**Density, formation energy, volume per atom and minimum direct gap across a set of crystals that contain sulfur**

None of the values in this table are measured. The density, formation energy, volume per atom and minimum direct gap of these 9 crystals that contain sulfur come from vdW-DF-C09 calculations carried out in SIESTA.

```
crystal              density (g/cm³)  formation energy (eV/atom)  volume per atom (Å³)  minimum direct gap (eV)
K2S (antifluorite)              1.86                      -1.318                 32.81                      2.7
Na2S (antifluorite)             1.85                      -1.237                 23.31                      2.5
Sr2SO (P4/mmm)                  4.12                      -2.584                 22.50                      2.1
Sc2Zn2S5 (P-3m1)                3.83                      -1.620                 18.36                      1.8
ZrHfSO3 (Pmm2)                  6.63                      -3.103                 14.61                      1.4
LiBiS2 (Amm2)                   5.19                      -0.769                 22.40                      1.4
WMoTe2S2 (Cm)                   7.92                      -0.552                 20.93                      1.2
Cd4HgS5 (Cm)                    5.47                      -0.726                 24.61                      0.8
SbSeS (C2/m)                    5.25                      -0.332                 24.52                      0.8
```

A larger minimum direct gap usually goes with a lower density in this table. This is a tendency, and it has exceptions. A counterexample is ZrHfSO3, which has a larger minimum direct gap than SbSeS (1.4 eV against 0.8 eV) and still a density that is higher (6.63 g/cm³ against 5.25 g/cm³).